Calculated density, band gap and volume per atom, crystals that contain sulfur

Here we collect density, band gap and volume per atom of 13 crystals that contain sulfur, each value calculated with LDA+U using VASP 6.6.1.

| crystal | density (g/cm³) | band gap (eV) | volume per atom (Å³) |
|---|---|---|---|
| Sc2Ti2S7 (C2/m) | 2.7 | 0.8 | 22.8 |
| Mg2TeS (P-4m2) | 3.2 | 1.6 | 26.7 |
| LiTiS2 (P-3m1) | 3.2 | 0.0 | 15.2 |
| AlCuS2 (R-3m) | 3.6 | 1.5 | 17.8 |
| Al2GaCu3S6 (C2/m) | 3.9 | 1.1 | 18.0 |
| AlGa2Cu3S6 (C2/m) | 4.2 | 0.8 | 18.2 |
| GaCuS2 (R-3m) | 4.4 | 0.6 | 18.4 |
| CdS (wurtzite) | 5.0 | 1.0 | 24.1 |
| GeSO (P4/nmm) | 5.1 | 0.0 | 13.1 |
| MoSO (P4/nmm) | 5.9 | 0.0 | 13.6 |
| Cu2WSe2S2 (Fmm2) | 6.0 | 1.2 | 21.0 |
| SnSO (P4/nmm) | 6.1 | 0.0 | 15.1 |
| PbSO (P4/nmm) | 8.5 | 0.0 | 16.6 |

The table shows the band gap mostly following the volume per atom: larger volume per atom, larger band gap. Sc2Ti2S7 and AlCuS2 do not fit the tendency. With the larger volume per atom (22.8 Å³ against 17.8 Å³), Sc2Ti2S7 still has the smaller band gap (0.8 eV against 1.5 eV). Averaged over the 4 crystals that contain oxygen, the band gap is 0.0 eV, against 1.0 eV for the rest.